# Computed formation energy and mean nearest-neighbour distance for a set of crystals of three elements

Using PBE as implemented in the unnamed code, we computed the formation energy and mean nearest-neighbour distance of 9 crystals of three elements, and the table shows them side by side.

| crystal | formation energy (eV/atom) | mean nearest-neighbour distance (Å) |
|---|---|---|
| LiZrTa (P6_3/mmc) | 0.34 | 2.7577 |
| In3Sb2As (I-4m2) | -0.14 | 2.7900 |
| MnMoB4 (Pmmm) | -0.28 | 1.9290 |
| K4ZnAs2 (R-3m) | -0.46 | 2.9405 |
| ZrMo3N4 (Cmmm) | -0.47 | 2.1622 |
| K3MoI6 (Fm-3m) | -0.99 | 3.1686 |
| TiNb5N6 (P-3m1) | -1.09 | 2.1901 |
| Rb2Sn2O3 (R-3m) | -1.41 | 2.3781 |
| K3Na2Br5 (I4/mmm) | -1.73 | 3.1623 |

Set against each other, the formation energies and mean nearest-neighbour distances of these crystals scatter without a clear pattern. MnMoB4 has the smallest mean nearest-neighbour distance in the set, 1.9290 Å, while that of K3MoI6 is the largest, at 3.1686 Å.